## Calculated values of density of states near the Fermi level and Fermi velocity for crystals of the NiAs type

This table collects calculated values of density of states near the Fermi level and Fermi velocity for 12 crystals of the NiAs type. The calculations used PBEsol as implemented in FLEUR MaX-R8.1. The crystal structures had been relaxed beforehand with a different method, r2SCAN. The column of mean atomic masses is taken from the formulas rather than computed.

```
crystal  DOS within 0.2 eV of the Fermi level (states/eV per atom)  mean atomic mass (u)  mean Fermi velocity (×10⁵ m/s)
CoP                                                          0.546                  45.0                           5.045
GaP                                                          0.372                  50.3                           7.263
SiGe                                                         0.367                  50.4                          11.078
MoP                                                          0.436                  63.5                           5.824
SiSn                                                         0.511                  73.4                          10.510
TiTe                                                         0.793                  87.7                           2.049
NiSb                                                         0.516                  90.2                           6.041
NbTe                                                         0.769                 110.3                           4.324
MnBi                                                         0.547                 132.0                           5.005
LaI                                                          0.595                 132.9                           3.479
NiBi                                                         0.652                 133.8                           6.193
InBi                                                         0.577                 161.9                           8.059
```

The density of states near the Fermi level mostly falls as the Fermi velocity rises. The tendency does not hold for InBi and MoP. Although the Fermi velocity is higher for InBi, at 8.059 ×10⁵ m/s compared with 5.824 ×10⁵ m/s, its density of states near the Fermi level of 0.577 states/eV per atom is higher than the 0.436 states/eV per atom of MoP.

The comparison of NiBi and CoP likewise runs against the tendency. NiBi has a Fermi velocity of 6.193 ×10⁵ m/s, which is higher than the 5.045 ×10⁵ m/s of CoP. Its density of states near the Fermi level of 0.652 states/eV per atom is nevertheless higher than the 0.546 states/eV per atom of CoP. The Fermi velocity is highest for SiGe (11.078 ×10⁵ m/s). It is lowest for TiTe (2.049 ×10⁵ m/s).